For 12 crystals that contain silicon, the shear modulus, maximum zone-centre phonon frequency without LO shift and volume per atom given below were computed with UPET at the PET-OMAD-S level. The mean atomic mass is not a computed quantity but follows directly from the chemical formula.

```
crystal      structure  shear modulus (GPa)  max. phonon at Γ, no LO shift (cm⁻¹)  mean atomic mass (u)  volume per atom (Å³)
ZrNb2RuSi4          Pm                86.89                                420.85                    61                15.061
LiSiGe             R3m                28.90                                436.57                    36                18.429
SiSn3S8           R-3m                29.08                                400.71                    53                21.602
VSi2            P6_222               137.83                                422.91                    36                12.447
Si7Ge3C4            Cm                78.79                                774.89                    33                14.018
MoSiN2            R-3m               227.96                                696.42                    38                 8.779
MgAlSi          P4/nmm                19.31                                344.24                    26                17.773
Ga2PdSi2         P-3m1                26.65                                428.74                    60                17.194
HfTaSi4           Amm2                82.04                                446.26                    79                15.214
TaW2Si6           Fmmm               151.82                                402.15                    80                13.700
Zn3In2Si3N8         Pm                81.43                                901.64                    39                11.561
Mg2SiGeN4         P2_1                91.47                                885.33                    26                11.211
```

Of all entries, MoSiN2 shows the highest shear modulus, 227.96 GPa, whereas the shear modulus of MgAlSi, 19.31 GPa, is the lowest. Crystals with a larger volume per atom tend to have a lower shear modulus. This tendency is not without exceptions. Although ZrNb2RuSi4 has the larger volume per atom (15.061 Å³ against 11.561 Å³ for Zn3In2Si3N8), its shear modulus of 86.89 GPa is higher than that of Zn3In2Si3N8, 81.43 GPa. Similarly, SiSn3S8 and MgAlSi depart from the trend: although the volume per atom of SiSn3S8 is larger (21.602 Å³ compared with 17.773 Å³), its shear modulus is higher (29.08 GPa versus 19.31 GPa). The 3 crystals that contain nitrogen have a mean shear modulus of 133.62 GPa, compared with 71.26 GPa for the remaining entries.